For 10 crystals that contain gallium I computed band gap and volume per atom at the PBEsol level in Quantum ESPRESSO 7.5. The table gives the values.

```
crystal,band gap (eV),volume per atom (Å³)
Al3GaO6 (R32),4.84,8.877
Al2GaN3 (Imm2),3.17,10.788
YAlGaBiO6 (R3),2.88,10.994
AlGa2N3 (I-4m2),2.39,11.078
Y2GaN3 (I4/mmm),0.60,13.072
Ga4BiSbAs2 (Pmm2),0.00,26.260
Ga2In2SbAs3 (Cm),0.00,26.936
AlGaIn2AsN3 (Amm2),0.00,15.849
YSc2Ga3N6 (C2/m),0.00,11.218
AlGa2InSe6 (R3),0.00,21.996
```

As a rule, the band gap is smaller where the volume per atom is larger, though not in every case. Y2GaN3 and YSc2Ga3N6 are an exception. Y2GaN3 has the larger volume per atom (13.072 Å³ against 11.218 Å³). Yet its band gap is larger, at 0.60 eV against 0.00 eV. For the 6 crystals that contain aluminium, the band gap averages 2.21 eV. For all other crystals in the table it averages 0.15 eV. With volumes per atom of 11.078 Å³ and 11.218 Å³, AlGa2N3 and YSc2Ga3N6 are nearly alike in this respect, but not in band gap, which is 2.39 eV and 0.00 eV. The results do not establish that all of these crystals can be made. Some of them are only known on paper.